Calculated values of formation energy and volume per atom for crystals that contain sulfur

For 9 crystals that contain sulfur, the formation energy and volume per atom were calculated with PBEsol, using GPAW 26.7.0. The results are collected in the following table.

```
crystal,formation energy (eV/atom),volume per atom (Å³)
Ag2GeS3 (Cmc2_1),-0.236,21.629
SnS (zinc blende),-0.130,32.886
Co4NiPdS8 (F-43m),-0.558,14.518
FeCo8Se3S5 (I4mm),-0.455,14.121
Ge3SnSe2S2 (Pm),-0.294,22.090
Na4CaCS (P-6m2),0.043,21.458
LiTa2AgS6 (Cmmm),-0.701,19.418
HfMoS5 (Pmn2_1),-0.612,25.267
Al2SeS (Pmn2_1),-0.698,24.230
```

The volume per atom ranged from 14.121 Å³ for FeCo8Se3S5 to 32.886 Å³ for SnS. No clear relation between the volume per atom and the formation energy appeared in this table. It should be kept in mind that some of these crystals existed only on paper, and calculations of this kind did not establish whether each could be made.